**Net spin moment per atom, mean nearest-neighbour distance and density of crystals of four elements**

We calculated the net spin moment per atom, mean nearest-neighbour distance and density of 11 crystals of four elements with PBEsol. The runs were done in VASP. The table shows the results. The column for mean atomic mass follows directly from each formula.

| crystal | structure | net moment per atom (μB) | mean atomic mass (u) | mean nearest-neighbour distance (Å) | density (g/cm³) |
|---|---|---|---|---|---|
| LiCrPBr | P3m1 | 0.75 | 42 | 2.506 | 4.1 |
| FeRuBi2O6 | P4/mmm | 0.54 | 67 | 2.102 | 9.4 |
| KYCo2O6 | P4/mmm | 0.37 | 34 | 1.998 | 5.5 |
| InCoCuAg | P3m1 | 0.37 | 86 | 2.574 | 8.8 |
| LaNdAg2O4 | I-4m2 | 0.36 | 70 | 2.356 | 7.5 |
| Sr2TiFeO6 | P4/mmm | 0.33 | 37 | 2.053 | 5.5 |
| Ca2ScRuO6 | C2/m | 0.29 | 32 | 2.029 | 4.5 |
| Ta2NbVO8 | Pm | 0.22 | 53 | 1.964 | 7.7 |
| MnCoAs2P2 | P2/m | 0.14 | 54 | 2.295 | 6.5 |
| CuSiH2O4 | Pm | 0.12 | 20 | 1.355 | 4.3 |
| CaTiFe2O6 | R3 | 0.00 | 30 | 1.954 | 4.6 |

Crystals with a higher mean atomic mass mostly have a larger mean nearest-neighbour distance. One exception is FeRuBi2O6. It has a higher mean atomic mass than LiCrPBr (67 u against 42 u), but a smaller mean nearest-neighbour distance (2.102 Å against 2.506 Å).